**Point defects in crystals that contain bismuth: maximum shift of a host atom and outward shift of the neighbours**

Listed here are 7 point defects in crystals that contain bismuth together with their maximum shift of a host atom and outward shift of the neighbours. The values were computed with MACE-MPA-0 in MACE.

```
crystal	crystal structure	defect	max. shift of a host atom (Å)	mean outward shift of neighbours (Å)
CaCdBi4O12	Pm	O vacancy (site 6 of 8), cell of 35 atoms	0.573	0.1
Al4Bi2O9	Pbam	O vacancy (site 1 of 4), cell of 29 atoms	0.438	0.1
Ba2TaBiO6	R-3	Ta-on-Bi antisite, cell of 40 atoms	0.357	-0.3
KMnBi	P4/nmm	Bi-on-Mn antisite, cell of 24 atoms	0.295	0.3
BiFeO3	R3c	Bi-on-Fe antisite, cell of 30 atoms	0.266	0.2
PtBi	NiAs type	Bi vacancy, cell of 47 atoms	0.124	0.1
Bi2Sb2Te5Se	–	Se-on-Te antisite (next to 1 Bi and 2 Sb), sheet, cell of 20 atoms	0.042	0.0
```

The maximum shift of a host atom ranges from 0.042 Å for the Se-on-Te antisite in Bi2Sb2Te5Se to 0.573 Å for the O vacancy in CaCdBi4O12. The values of the outward shift of the neighbours and of the maximum shift of a host atom appear unrelated in this table. Of the crystals listed, 4 contain oxygen. Their mean maximum shift of a host atom is 0.408 Å, while that of the others is 0.154 Å.